Computed density and mean nearest-neighbour distance of crystals that contain mercury

We calculated the density and mean nearest-neighbour distance of 12 crystals that contain mercury with PET-OMAD-S in UPET. The table reports the results. No calculation enters the mean atomic mass. It is derived from the formula of each crystal.

| crystal | structure | mean atomic mass (u) | density (g/cm³) | mean nearest-neighbour distance (Å) |
|---|---|---|---|---|
| Ag2HgSn | F-43m | 133.76 | 11.088 | 2.963 |
| NaLiHgTe2 | P-4m2 | 97.14 | 5.346 | 2.898 |
| HgPd | P4/mmm | 153.50 | 15.070 | 2.831 |
| In2HgTe4 | I-4 | 134.38 | 6.499 | 2.814 |
| AlGaHgTe4 | I-4 | 115.38 | 6.085 | 2.661 |
| Cd3HgSe4 | P-43m | 106.71 | 6.262 | 2.637 |
| AlInHgTe2S2 | C2 | 94.53 | 5.496 | 2.452 |
| Zn2HgSe2S | I-4m2 | 86.89 | 6.226 | 2.430 |
| CdHg3O4 | Pm-3m | 97.27 | 11.689 | 2.400 |
| V6HgGe | Pm-3 | 72.36 | 8.730 | 2.376 |
| Rb2HgO2 | I4/mmm | 80.70 | 5.597 | 2.276 |
| Sr2HgN2 | I4/mmm | 80.77 | 6.801 | 2.216 |

Where the mean nearest-neighbour distance is larger, the mean atomic mass is usually higher too. One exception is NaLiHgTe2. Its mean nearest-neighbour distance of 2.898 Å exceeds the 2.661 Å of AlGaHgTe4, but its mean atomic mass (97.14 u) is lower than that of AlGaHgTe4 (115.38 u). Of all crystals in the table, Ag2HgSn has the largest mean nearest-neighbour distance, at 2.963 Å. The smallest mean nearest-neighbour distance belongs to Sr2HgN2, at 2.216 Å.